**Computed gap between filled and empty levels and maximum atomic spin moment across point defects in crystals that contain sulfur**

Below are the gap between filled and empty levels and maximum atomic spin moment for 9 point defects in crystals that contain sulfur, calculated with HSE03 as implemented in VASP. These calculations start from structures that had already been relaxed with PBE.

| crystal | crystal structure | defect | gap between filled and empty levels (eV) | max. spin moment of an atom (μB) |
|---|---|---|---|---|
| MgCdTeS | P3m1 | Cu-doped, +1% biaxial strain in the (0001) plane, cell of 36 atoms | 0.33 | 0.272 |
| ZnS | wurtzite | H interstitial, −0.5% biaxial strain in the (0001) plane, cell of 37 atoms | 0.70 | 0.195 |
| Ga4In2SeS5 | – | Cd-doped, sheet, cell of 36 atoms | 0.76 | 0.183 |
| GeS | – | Cl-doped, sheet, cell of 32 atoms | 0.00 | 0.115 |
| Hf3Se2S4 | – | Br-doped, sheet, cell of 27 atoms | 0.00 | 0.118 |
| AlGa3S6 | Cm | Ga vacancy (site 3 of 3), cell of 29 atoms | 0.41 | 0.307 |
| Bi2Sb2Te3S3 | – | Pb-doped, sheet, cell of 20 atoms | 0.00 | 0.081 |
| GaS | – | Sn-doped, sheet, cell of 36 atoms | 0.33 | 0.162 |
| B2TeS2 | I4_1md | Sn-doped, cell of 30 atoms | 0.35 | 0.197 |

As a rough rule in this table, the gap between filled and empty levels is larger for crystals whose maximum atomic spin moment is larger, although not every pair follows it. One pair that goes against the trend is Cu-doped MgCdTeS and Cd-doped Ga4In2SeS5. The maximum atomic spin moment is 0.272 μB for Cu-doped MgCdTeS and 0.183 μB for Cd-doped Ga4In2SeS5, while the gap between filled and empty levels is 0.33 eV and 0.76 eV, so the gap between filled and empty levels of Cu-doped MgCdTeS is smaller despite its larger maximum atomic spin moment. Despite a very similar maximum atomic spin moment, 0.195 μB and 0.197 μB, the gap between filled and empty levels of the H interstitial in ZnS (0.70 eV) is clearly different from that of Sn-doped B2TeS2 (0.35 eV). Averaged over the 3 entries that contain gallium, the gap between filled and empty levels is 0.50 eV, while the remaining crystals average 0.23 eV.